Computed values of effective electron mass and volume per atom for crystals of space group C2

The table below lists the effective electron mass and volume per atom of 15 crystals of space group C2, as calculated with PBEsol in VASP 6.6.1.

\begin{tabular}{lrr}
\hline
crystal & electron mass (mₑ) & volume per atom (Å³) \\
\hline
ZnIn4CdSe8 & 0.1 & 27.355 \\
KAgSb2S4 & 0.3 & 25.978 \\
Al3GaCd2Se8 & 0.2 & 25.275 \\
ZnAl4CdSe8 & 0.2 & 24.425 \\
ZnGa4CdSe8 & 0.1 & 24.400 \\
Al6Sb2AsP3 & 0.3 & 23.550 \\
V2ZnCdS7 & 1.3 & 22.504 \\
Zn6TeSe3S2 & 0.1 & 22.126 \\
Li2Ga2TeS3 & 0.3 & 21.763 \\
HfSi2GeO8 & 0.6 & 17.246 \\
HfSi4GeO12 & 0.6 & 14.150 \\
LuInSi2O7 & 0.4 & 12.293 \\
Ge3CO8 & 0.5 & 12.261 \\
Lu2NbVO8 & 2.6 & 11.531 \\
Sc2AlInSi4O14 & 0.7 & 11.146 \\
\hline
\end{tabular}

At the upper end of the range of volumes per atom stands ZnIn4CdSe8 with 27.355 Å³, and at the lower end Sc2AlInSi4O14 with 11.146 Å³. A larger volume per atom is usually accompanied by a smaller effective electron mass in this table.

Not every crystal fits. KAgSb2S4 has a larger volume per atom than Zn6TeSe3S2 (25.978 Å³ against 22.126 Å³), but a larger effective electron mass (0.3 mₑ against 0.1 mₑ). The same irregularity appears in the comparison of V2ZnCdS7 with LuInSi2O7, where V2ZnCdS7 combines the larger volume per atom (22.504 Å³, against 12.293 Å³) with an effective electron mass that is larger (1.3 mₑ, against 0.4 mₑ). With volumes per atom of 22.504 Å³ and 22.126 Å³, V2ZnCdS7 and Zn6TeSe3S2 are almost alike in this respect, whereas their effective electron masses, 1.3 mₑ and 0.1 mₑ, are clearly apart. The 6 crystals that contain oxygen have a mean volume per atom of 13.104 Å³, compared with 24.153 Å³ for the others.